## Calculated distance to the site's neighbours, change in volume per atom and maximum gap near the Fermi level of phosphorus-doped crystals

The table below lists the distance to the site's neighbours, change in volume per atom and maximum gap near the Fermi level of 18 phosphorus-doped crystals, all of which I calculated with GFN1-xTB in tblite.

```
crystal,crystal structure,defect,mean distance to neighbours (Å),change in volume (%),max. gap near the Fermi level (eV)
SiGe5C6,P31m,"P-doped, cell of 36 atoms",2.29,4.53,1.673
WSe2,P6_3/mmc,"P-doped, cell of 24 atoms",2.44,-1.71,0.596
W4SeS7,Cm,"P-doped, cell of 24 atoms",2.46,-1.72,0.956
GeC,P3m1,"P-doped, cell of 30 atoms",2.33,5.34,1.486
Si5Ge3,Pmm2,"P-doped, +1.5% biaxial strain in the (001) plane, cell of 32 atoms",2.40,-0.75,0.207
Si3Ge6Sn,Cm,"P-doped, cell of 30 atoms",2.43,-0.78,0.204
SiGe,Cm,"P-doped, cell of 30 atoms",2.42,-0.95,0.376
BN,wurtzite,"P-doped, cell of 48 atoms",1.80,3.98,7.996
C,I4_1/amd,"P-doped, −1% biaxial strain in the (001) plane, cell of 32 atoms",1.72,3.23,5.493
Ge,P4_32_12,"P-doped, cell of 24 atoms",2.51,-0.24,0.359
WSeS,P3m1,"P-doped, cell of 48 atoms",2.45,-0.61,0.826
Si4SnC5,R3m,"P-doped, cell of 30 atoms",2.22,3.43,1.480
Si7Ge,P-42m,"P-doped, +2.4% biaxial strain in the (001) plane, cell of 32 atoms",2.42,-0.51,0.271
Si3Ge,R3m,"P-doped, +4.5% biaxial strain in the (0001) plane, cell of 28 atoms",2.50,-1.05,0.269
SiC,Cmc2_1,"P-doped, +2% biaxial strain in the (11-20) plane, cell of 32 atoms",2.22,1.76,1.337
MoS2,P6_3/mmc,"P-doped, +1% biaxial strain in the (0001) plane, cell of 24 atoms",2.54,-1.21,0.985
WMoSe4,Pmma,"P-doped, cell of 24 atoms",2.47,-1.59,0.607
WMoSe2S2,P3m1,"P-doped, −1.5% biaxial strain in the (0001) plane, cell of 24 atoms",2.52,-0.88,0.616
```

In general I found that a larger distance to the site's neighbours goes together with a smaller change in volume per atom, but not in every case. For P-doped Ge and P-doped SiGe, the relation is reversed. The distance to the site's neighbours of P-doped Ge is larger (2.51 Å against 2.42 Å), but its change in volume per atom is larger (-0.24 % against -0.95 %). Of all the crystals in the table, P-doped GeC has the largest change in volume per atom (5.34 %) and P-doped W4SeS7 the smallest (-1.72 %). The 5 crystals that contain carbon have a mean change in volume per atom of 3.66 %, while the others have a mean of -0.62 %.